For each of 9 crystals of two elements, the elastic constant C33 and elastic constant C11 given in the table were obtained from BLYP calculations carried out with VASP 6.6.1.

\begin{tabular}{lrr}
\hline
crystal & C33 (GPa) & C11 (GPa) \\
\hline
AlSb (wurtzite) & 96.0 & 84.3 \\
InP (wurtzite) & 103.7 & 91.7 \\
GaP (wurtzite) & 155.0 & 135.9 \\
AlP (wurtzite) & 164.9 & 146.6 \\
TiAl (P4/mmm) & 154.8 & 172.4 \\
NbAl (P4/mmm) & 187.4 & 267.1 \\
BP (wurtzite) & 420.0 & 382.1 \\
MoB2 (P6/mmm) & 376.4 & 562.6 \\
WB2 (P6/mmm) & 352.7 & 577.4 \\
\hline
\end{tabular}

On the whole, a higher elastic constant C11 is accompanied by a higher elastic constant C33. One departure from the trend concerns WB2 and BP. With 577.4 GPa against 382.1 GPa, WB2 has the higher elastic constant C11, but its elastic constant C33 (352.7 GPa) is lower than that of BP (420.0 GPa). A steady fall in elastic constant C33 is seen when one element is exchanged for the one below it in its group: BP 420.0 GPa, AlP 164.9 GPa, GaP 155.0 GPa, InP 103.7 GPa. The mean elastic constant C33 is 383.0 GPa for the 3 entries that contain boron and 143.6 GPa for all other entries. The highest elastic constant C33 in the table belongs to BP, with 420.0 GPa. At the other end of the range lies AlSb, with 96.0 GPa.